**Crystals of space group Pm-3m: minimum optical phonon frequency and mean nearest-neighbour distance**

The table lists minimum optical phonon frequency and mean nearest-neighbour distance for 15 crystals of space group Pm-3m, calculated with SevenNet-l3i5 in SevenNet.

| crystal | min. optical phonon at Γ (cm⁻¹) | mean nearest-neighbour distance (Å) |
|---|---|---|
| VNi3N | −124 | 2.018 |
| Ti3AlC | 179 | 2.264 |
| Ho3ScN4 | 87 | 2.402 |
| Sc3InN | 108 | 2.423 |
| Sc3AlC | 170 | 2.443 |
| BaB6 | 187 | 1.953 |
| V8CoNi3 | −98 | 2.362 |
| La3InN | 46 | 2.784 |
| CoRu3Si8 | 47 | 2.342 |
| Cr3InN4 | −256 | 2.166 |
| CeB6 | 151 | 1.831 |
| SiPb3O | −149 | 2.742 |
| Lu3InN | 80 | 2.537 |
| ScGa3N4 | −32 | 2.181 |
| ErRh3C | 99 | 2.257 |

The largest mean nearest-neighbour distance in the table belongs to La3InN (2.784 Å), the smallest to CeB6 (1.831 Å). Within this set, minimum optical phonon frequency does not follow mean nearest-neighbour distance in any clear way. Cr3InN4 and ScGa3N4 are nearly matched in mean nearest-neighbour distance, at 2.166 Å and 2.181 Å. Their minimum optical phonon frequency values, −256 cm⁻¹ and −32 cm⁻¹, are not. The phonon table lists imaginary frequencies as negative numbers. Any such entry indicates that the structure, in this form, is not stable.